## Mean nearest-neighbour distance, density and maximum zone-centre phonon frequency without LO shift calculated for crystals of space group Cmcm

The following table contains mean nearest-neighbour distance, density and maximum zone-centre phonon frequency without LO shift for 8 crystals of space group Cmcm. The values were calculated with the unnamed plane-wave code at the r2SCAN level.

```
crystal  mean nearest-neighbour distance (Å)  density (g/cm³)  max. phonon at Γ, no LO shift (cm⁻¹)
C                                       1.52             3.25                                  1352
Hf3N2O3                                 2.09             9.10                                   733
MnSO4                                   1.58             3.46                                  1233
Si                                      2.34             2.15                                   536
NbSi2                                   2.52             5.50                                   449
VSi2                                    2.45             4.60                                   464
InI                                     3.22             5.30                                    82
Ba2SrO3                                 2.63             5.88                                   450
```

Among the crystals listed, InI has the largest mean nearest-neighbour distance, at 3.22 Å, and C the smallest, at 1.52 Å. Crystals with a larger mean nearest-neighbour distance tend to have a lower maximum zone-centre phonon frequency without LO shift. Against this trend, the maximum zone-centre phonon frequency without LO shift of Ba2SrO3 (450 cm⁻¹) is higher than that of NbSi2 (449 cm⁻¹), even though the mean nearest-neighbour distance of Ba2SrO3 (2.63 Å) is larger than that of NbSi2 (2.52 Å).